The table lists the shear modulus and bulk modulus of 7 crystals with the half-Heusler structure that contain lead, calculated with PBEsol in VASP. The mean atomic mass follows from the chemical formula alone.

```
crystal,shear modulus (GPa),bulk modulus (GPa),mean atomic mass (u)
NbRhPb,55,160.84,134.3
NbCoPb,67,160.20,119.7
HfPdPb,53,126.46,164.0
CdPtPb,22,87.55,171.6
YAuPb,38,81.64,164.4
YZnPb,16,57.67,120.5
YCdPb,7,51.40,136.2
```

NbCoPb has the highest shear modulus in the set, 67 GPa, while YCdPb has the lowest shear modulus, 7 GPa. Crystals with a higher bulk modulus tend to have a higher shear modulus.

Compared with NbCoPb, NbRhPb goes against the tendency. Its bulk modulus is higher (160.84 GPa against 160.20 GPa), but its shear modulus is lower (55 GPa against 67 GPa). Averaged over the 3 crystals that contain yttrium, the shear modulus is 20 GPa. The remaining crystals average 49 GPa.